For 12 point defects in crystals that contain germanium, the maximum atomic spin moment and maximum gap near the Fermi level were calculated with HSE03 using VASP 6.6.1. The results are tabulated below. The crystal structures had been relaxed with PBE before these calculations.

| crystal | crystal structure | defect | max. spin moment of an atom (μB) | max. gap near the Fermi level (eV) |
|---|---|---|---|---|
| HfSiGe2O8 | P2 | Ge vacancy (site 1 of 2), cell of 23 atoms | 0.7 | 3.177 |
| Si2GeN4 | P2_1/m | Si vacancy (site 1 of 2), cell of 27 atoms | 0.8 | 2.490 |
| Si2GeO6 | C2 | 25% Al | 0.2 | 4.882 |
| Si5GeN8 | R-3m | Si vacancy (6-fold site), cell of 27 atoms | 0.5 | 0.335 |
| Si3Ge3N8 | R3 | Si vacancy, cell of 27 atoms | 0.6 | 1.774 |
| SiGeO4 | Cc | 25% Al | 0.3 | 4.827 |
| Si5Ge7 | P3m1 | Bi-doped, cell of 36 atoms | 0.1 | 0.290 |
| ZnGeCl6 | – | Zn vacancy, sheet, cell of 31 atoms | 0.2 | 3.058 |
| Ge2AsP | – | 11.1% Si, sheet | 0.2 | 0.927 |
| GeSe | – | Sb-doped, sheet, cell of 32 atoms | 0.3 | 1.331 |
| GeS | – | Br-doped, sheet, cell of 32 atoms | 0.1 | 1.107 |
| Mg2GeSnO6 | R3 | Al-doped, cell of 40 atoms | 0.1 | 4.176 |

The maximum gap near the Fermi level ranged from 0.290 eV for Bi-doped Si5Ge7 up to 4.882 eV for Si2GeO6 with 25% Al. In this table, knowing the maximum gap near the Fermi level of a crystal said little about its maximum atomic spin moment. Mean maximum gap near the Fermi level: 4.266 eV for the 4 crystals that contain oxygen, 1.414 eV for the others.